Calculations with PET-MAD-S 1.6, carried out in UPET 0.3.1, provide the density and formation energy of the 10 crystals of three elements listed in the table below.

| crystal | structure | density (g/cm³) | formation energy (eV/atom) |
|---|---|---|---|
| Ge3SnPb4 | R3m | 7.173 | 0.201 |
| Ba2CdAs2 | Cmc2_1 | 5.438 | -1.179 |
| LiInTe2 | I4/mcm | 5.283 | -0.635 |
| CaCd2Sb2 | P-3m1 | 5.839 | -0.589 |
| Ga2In3As5 | Imm2 | 5.462 | -0.392 |
| TiSi2N4 | I-42d | 3.614 | -1.280 |
| Al6SbN5 | P3m1 | 3.772 | -1.261 |
| ScB3N4 | Cm | 3.241 | -1.106 |
| SiSn5N8 | Pm | 5.676 | 0.027 |
| In2BrF | P4/mmm | 4.568 | -1.035 |

As a general tendency, rather than a rule, the crystals with a higher density are also those with a higher formation energy. The tendency does not hold for Ba2CdAs2 and In2BrF. The density is 5.438 g/cm³ for Ba2CdAs2 and 4.568 g/cm³ for In2BrF, but the formation energy of Ba2CdAs2, -1.179 eV/atom, is lower than the -1.035 eV/atom of In2BrF.

Another case of this kind concerns Al6SbN5 and ScB3N4. Of the two, Al6SbN5 has the higher density, 3.772 g/cm³ as opposed to 3.241 g/cm³, whereas its formation energy is lower: -1.261 eV/atom against -1.106 eV/atom for ScB3N4. Ba2CdAs2 and Ga2In3As5 have nearly the same density (5.438 g/cm³ and 5.462 g/cm³), yet their formation energy differs clearly (-1.179 eV/atom against -0.392 eV/atom). The highest formation energy in the table belongs to Ge3SnPb4, at 0.201 eV/atom, while the lowest is that of TiSi2N4, at -1.280 eV/atom.